Crystals of three elements, Poisson's ratio and elastic constant C11

For 15 crystals of three elements I calculated the Poisson's ratio and elastic constant C11 with SevenNet-l3i5, using SevenNet. The results are in the table below. The mean atomic mass column comes from the chemical formula alone.

```
crystal          structure  Poisson's ratio  mean atomic mass (u)  C11 (GPa)
SrCd2F6              P-3m1           0.3590                    47        114
BaZn4Si3            P4/mmm           0.3314                    60         77
WSiGe                 I4mm           0.3095                    95        301
CdGeN2                 R3m           0.3395                    53        176
TiTaMo6             P4/mmm           0.4140                   101        282
Mg3ZnO4               R-3m           0.2656                    25        275
SrMgGe        half-Heusler           0.3348                    62         72
MnFeNi2              P-6m2           0.2974                    57        294
LaAlO3    cubic perovskite           0.2580                    43        306
NbMoN2                P3m1           0.3381                    54        457
Mg2InN                R-3m           0.3128                    44        153
B5As4P                 R3m           0.2892                    38        221
BaPt2Se3          P4_12_12           0.4403                   127         54
AgAu2Sb              P-6m2           0.4610                   156         93
NbSeF2              P4/mmm           0.3202                    52        249
```

Of all entries, AgAu2Sb has the highest Poisson's ratio, at 0.4610, and LaAlO3 has the lowest, at 0.2580. Where the mean atomic mass is higher, the Poisson's ratio is usually higher too. One exception is WSiGe: its mean atomic mass is higher than that of SrCd2F6 (95 u against 47 u), yet its Poisson's ratio is lower (0.3095 against 0.3590).